For 9 films with (110) faces, the ionisation energy, band gap, mean nearest-neighbour distance and electron affinity were calculated with r2SCAN using VASP, and the table gives the results.

```json
[
  {"crystal": "SnPbTe2(110)", "crystal structure": "P4/mmm", "film": "12.7 Å", "ionisation energy (eV)": 4.318, "band gap (eV)": 0.8, "mean nearest-neighbour distance (Å)": 2.9959, "electron affinity (eV)": 3.5},
  {"crystal": "AlAs(110)", "crystal structure": "zinc blende", "film": "10.1 Å", "ionisation energy (eV)": 5.618, "band gap (eV)": 1.2, "mean nearest-neighbour distance (Å)": 2.4367, "electron affinity (eV)": 4.5},
  {"crystal": "Al2AsP(110)", "crystal structure": "Pmn2_1", "film": "13.6 Å", "ionisation energy (eV)": 5.730, "band gap (eV)": 1.9, "mean nearest-neighbour distance (Å)": 2.3588, "electron affinity (eV)": 3.8},
  {"crystal": "SrTe(110)", "crystal structure": "–", "film": "9 Å, Sr at the surface", "ionisation energy (eV)": 4.373, "band gap (eV)": 2.0, "mean nearest-neighbour distance (Å)": 3.2459, "electron affinity (eV)": 2.3},
  {"crystal": "V2Zn2O7(110)", "crystal structure": "C2/m", "film": "10.1 Å", "ionisation energy (eV)": 7.886, "band gap (eV)": 2.7, "mean nearest-neighbour distance (Å)": 1.7698, "electron affinity (eV)": 5.2},
  {"crystal": "GeO2(110)", "crystal structure": "I-42d", "film": "7.2 Å", "ionisation energy (eV)": 8.429, "band gap (eV)": 2.9, "mean nearest-neighbour distance (Å)": 1.7076, "electron affinity (eV)": 5.5},
  {"crystal": "MgZnSe2(110)", "crystal structure": "I-42d", "film": "4.1 Å", "ionisation energy (eV)": 6.405, "band gap (eV)": 3.3, "mean nearest-neighbour distance (Å)": 2.4023, "electron affinity (eV)": 3.1},
  {"crystal": "Rb2ICl(110)", "crystal structure": "P4/mmm", "film": "5.8 Å", "ionisation energy (eV)": 5.598, "band gap (eV)": 4.5, "mean nearest-neighbour distance (Å)": 3.3907, "electron affinity (eV)": 1.1},
  {"crystal": "ZrSiO4(110)", "crystal structure": "I4_1/amd", "film": "9.4 Å", "ionisation energy (eV)": 8.142, "band gap (eV)": 4.7, "mean nearest-neighbour distance (Å)": 1.7154, "electron affinity (eV)": 3.4}
]
```

As the mean nearest-neighbour distance increases, the ionisation energy mostly decreases. Compare Rb2ICl(110) with SnPbTe2(110): the mean nearest-neighbour distance is 3.3907 Å against 2.9959 Å, while the ionisation energy is 5.598 eV against 4.318 eV, so Rb2ICl(110) has the higher ionisation energy despite the larger mean nearest-neighbour distance. Of all entries, GeO2(110) reaches the highest ionisation energy (8.429 eV) and SnPbTe2(110) the lowest (4.318 eV). Averaged over the 3 crystals that contain oxygen, the ionisation energy is 8.152 eV, against 5.340 eV for the rest.